Crystals of space group Pm-3m, calculated heat capacity at 300 K, density, mean nearest-neighbour distance and Grüneisen parameter

The heat capacity at 300 K, density, mean nearest-neighbour distance and Grüneisen parameter of 9 crystals of space group Pm-3m in this table come from PBEsol calculations in VASP.

| crystal | isobaric heat capacity at 300 K (J/(K·mol of atoms)) | density (g/cm³) | mean nearest-neighbour distance (Å) | Grüneisen parameter at 300 K |
|---|---|---|---|---|
| Rb3KBr4 | 26.1 | 3.271 | 3.3921 | 1.638 |
| Sr4TeSe3 | 24.8 | 4.704 | 3.1598 | 1.516 |
| KNa3Br4 | 26.2 | 3.092 | 3.0621 | 1.839 |
| La4SbP3 | 24.2 | 5.612 | 3.0542 | 1.573 |
| Y4SbP3 | 23.6 | 4.988 | 2.8737 | 1.530 |
| Ag4BrCl3 | 26.0 | 6.140 | 2.7537 | 2.464 |
| Sc4SbP3 | 23.0 | 4.136 | 2.7053 | 1.576 |
| NiPt3Si8 | 22.6 | 7.897 | 2.4008 | 1.771 |
| ZrHf3N4 | 20.0 | 12.386 | 2.2533 | 1.821 |

Crystals with a higher heat capacity at 300 K mostly have a larger mean nearest-neighbour distance as well. Ag4BrCl3 does not fit this trend. Its heat capacity at 300 K is higher than that of La4SbP3 (26.0 J/(K·mol of atoms) against 24.2 J/(K·mol of atoms)), yet its mean nearest-neighbour distance is smaller (2.7537 Å against 3.0542 Å). The heat capacity at 300 K is highest for KNa3Br4, at 26.2 J/(K·mol of atoms), and lowest for ZrHf3N4, at 20.0 J/(K·mol of atoms).